### Tabulated band gap and effective electron mass for crystals that contain oxygen

Collected below are the band gap and effective electron mass of 9 crystals that contain oxygen, obtained from PBE calculations carried out with FLEUR. Before these calculations, all structures were relaxed with PBEsol. The column for mean atomic mass stands apart from the others, being derived from the formula rather than calculated.

<table>
<tr><th>crystal</th><th>structure</th><th>band gap (eV)</th><th>electron mass (mₑ)</th><th>mean atomic mass (u)</th></tr>
<tr><td>LiAu7O4</td><td>C2/m</td><td>0.472</td><td>1.83</td><td>120.8</td></tr>
<tr><td>MgZnGeO3</td><td>P3m1</td><td>0.828</td><td>0.77</td><td>35.1</td></tr>
<tr><td>LiBiO3</td><td>R-3</td><td>1.295</td><td>0.36</td><td>52.8</td></tr>
<tr><td>CaPbO2</td><td>P-6m2</td><td>1.482</td><td>1.04</td><td>69.8</td></tr>
<tr><td>AlAgO2</td><td>P6_3/mmc</td><td>1.612</td><td>0.50</td><td>41.7</td></tr>
<tr><td>YAl2InO6</td><td>R32</td><td>2.376</td><td>0.35</td><td>35.4</td></tr>
<tr><td>YAlO3</td><td>cubic perovskite</td><td>2.888</td><td>0.46</td><td>32.8</td></tr>
<tr><td>Sc2AlInO6</td><td>R3</td><td>3.877</td><td>0.51</td><td>32.8</td></tr>
<tr><td>MgGeO3</td><td>R-3</td><td>4.002</td><td>0.34</td><td>29.0</td></tr>
</table>

Of the crystals listed, LiAu7O4 has the largest effective electron mass, at 1.83 mₑ, and MgGeO3 the smallest, at 0.34 mₑ. Where the effective electron mass is larger, the band gap is usually smaller. Counter to this trend, the effective electron mass of Sc2AlInO6 (0.51 mₑ) is larger than that of LiBiO3 (0.36 mₑ), and yet the band gap of Sc2AlInO6 (3.877 eV) is larger than that of LiBiO3 (1.295 eV).